Table of Poisson's ratio and Debye temperature for crystals of space group Immm

Below are 14 crystals of space group Immm with their Poisson's ratio and Debye temperature, each calculated with SevenNet-0 using SevenNet 0.13.0.

| crystal | Poisson's ratio | elastic Debye temperature (K) |
|---|---|---|
| Hf2TiC3 | 0.255 | 551 |
| Ti5CN4 | 0.272 | 839 |
| Sc4AlN5 | 0.274 | 773 |
| YSc4N5 | 0.275 | 683 |
| Gd2TiN3 | 0.284 | 436 |
| TaNbAl2O8 | 0.286 | 629 |
| Mn5CoSn6 | 0.288 | 284 |
| TiNb2C3 | 0.300 | 658 |
| Co4Ni | 0.308 | 401 |
| VSn3O8 | 0.317 | 496 |
| Hf2TiO6 | 0.341 | 467 |
| VW3Si8 | 0.356 | 398 |
| Nb3VO8 | 0.356 | 467 |
| SrLa3Bi2 | 0.400 | 112 |

Ti5CN4 has the highest Debye temperature in the table (839 K), and SrLa3Bi2 has the lowest (112 K). Crystals with a higher Debye temperature mostly have a lower Poisson's ratio.

One exception: Nb3VO8 has a higher Debye temperature than Mn5CoSn6 (467 K against 284 K), while its Poisson's ratio is higher (0.356 against 0.288). The Debye temperature averages 683 K over the 4 crystals that contain nitrogen and 446 K over all others.